The band gaps given here for 10 crystals that contain tantalum were obtained by calculation, using PBE as implemented in CP2K 2026.2. Structural relaxation was done beforehand with PBEsol, and the values here were calculated on those structures. Please keep in mind that the mean atomic mass follows from the formula alone and did not come out of the calculations.

| crystal | structure | mean atomic mass (u) | band gap (eV) |
|---|---|---|---|
| Ta3AlC2 | P6_3/mmc | 99 | 0.0 |
| Ta2NbWP4 | P3m1 | 95 | 0.0 |
| Ta3WMo2N6 | P3 | 84 | 0.0 |
| Ta2Te2S9 | Fdd2 | 70 | 0.9 |
| TaAgO3 | Cmcm | 67 | 1.7 |
| TiTaSi4 | C2/m | 57 | 0.0 |
| TaNbRuO6 | C2/m | 52 | 0.0 |
| K2Li2Ta3NbO12 | R3 | 46 | 2.8 |
| LaTaSi2O8 | I-4m2 | 42 | 3.1 |
| Li2TaCo3O8 | R-3m | 36 | 1.0 |

Looking at the band gap and the mean atomic mass side by side, one tends to fall as the other rises. Ta2Te2S9 and TaNbRuO6 go against this tendency. The band gap of Ta2Te2S9 (0.9 eV) is larger than that of TaNbRuO6 (0.0 eV), yet its mean atomic mass (70 u) is higher than the mean atomic mass of TaNbRuO6 (52 u).

Not every crystal here is known to be makeable. Calculations like these cannot settle that, and some of the crystals exist only on paper.